A table of maximum zone-centre phonon frequency without LO shift, minimum optical phonon frequency and volume per atom for crystals of space group R3m that contain oxygen

I ran PET-OMat-S+D3(BJ) calculations in UPET 0.3.1 for 8 crystals of space group R3m that contain oxygen, and the table below gives the maximum zone-centre phonon frequency without LO shift, minimum optical phonon frequency and volume per atom that came out of them.

| crystal | max. phonon at Γ, no LO shift (cm⁻¹) | min. optical phonon at Γ (cm⁻¹) | volume per atom (Å³) |
|---|---|---|---|
| In2O3 | 585.54 | 90 | 13.721 |
| TaMo2SbO11 | 1003.25 | −58 | 15.583 |
| TaVMo2O11 | 993.38 | 28 | 15.067 |
| BaTiO3 | 528.00 | 168 | 13.145 |
| Lu2O3 | 604.26 | 77 | 13.949 |
| Y2O3 | 575.65 | 101 | 15.115 |
| Ga2O3 | 681.98 | 124 | 10.494 |
| Al2O3 | 857.38 | 227 | 9.136 |

The minimum optical phonon frequency tends to move opposite to the volume per atom, in the sense that crystals whose volume per atom is larger mostly have a lower minimum optical phonon frequency. An example that does not follow the pattern is Y2O3, whose volume per atom of 15.115 Å³ exceeds the 13.949 Å³ of Lu2O3, while the minimum optical phonon frequency of Y2O3 (101 cm⁻¹) is higher than that of Lu2O3 (77 cm⁻¹). Take Al2O3 227 cm⁻¹, Ga2O3 124 cm⁻¹, In2O3 90 cm⁻¹, where one element moves down its group and the rest stay the same. The minimum optical phonon frequency goes down at every step. The phonon frequencies below follow the usual convention, so a negative value stands for an imaginary frequency. Any such value tells us the structure is not stable as it stands.